I ran PBEsol calculations in the unnamed code for 11 crystals of three elements, and the table collects the resulting density, maximum atomic spin moment and degree of spin polarisation near the Fermi level. The mean atomic mass in the table follows from the formula alone, not from any calculation.

<table>
<tr><th>crystal</th><th>density (g/cm³)</th><th>mean atomic mass (u)</th><th>max. spin moment of an atom (μB)</th><th>degree of spin polarisation (%)</th></tr>
<tr><td>MnFePt6 (P4/mmm)</td><td>18.39</td><td>160</td><td>3.7</td><td>7.5</td></tr>
<tr><td>LiVSe2 (R-3m)</td><td>5.03</td><td>54</td><td>1.8</td><td>100.0</td></tr>
<tr><td>CePd2Si2 (I4/mmm)</td><td>7.96</td><td>82</td><td>0.3</td><td>15.4</td></tr>
<tr><td>MgCoO2 (R-3m)</td><td>5.22</td><td>29</td><td>2.5</td><td>100.0</td></tr>
<tr><td>K2CoSe2 (Ibam)</td><td>3.58</td><td>59</td><td>2.1</td><td>99.5</td></tr>
<tr><td>CaRuO3 (cubic perovskite)</td><td>5.43</td><td>38</td><td>0.8</td><td>6.8</td></tr>
<tr><td>FePt3B4 (Pm)</td><td>14.35</td><td>86</td><td>0.8</td><td>0.9</td></tr>
<tr><td>InFe3Rh4 (Pmmm)</td><td>10.40</td><td>87</td><td>3.2</td><td>79.0</td></tr>
<tr><td>VAgSe2 (R-3m)</td><td>6.95</td><td>79</td><td>1.8</td><td>99.2</td></tr>
<tr><td>CoCu4Ru (P4/mmm)</td><td>8.36</td><td>69</td><td>1.4</td><td>69.7</td></tr>
<tr><td>FeIr3Sn4 (R3)</td><td>13.59</td><td>138</td><td>1.7</td><td>68.5</td></tr>
</table>

The 3 crystals that contain selenium have a mean degree of spin polarisation near the Fermi level of 99.6 %, the others one of 43.5 %. I see a general tendency for the density to be lower when the degree of spin polarisation near the Fermi level is higher. It is a tendency, not a law. The rule does not hold for InFe3Rh4 compared with CaRuO3. Its degree of spin polarisation near the Fermi level is higher (79.0 % versus 6.8 %), but its density is higher (10.40 g/cm³ versus 5.43 g/cm³).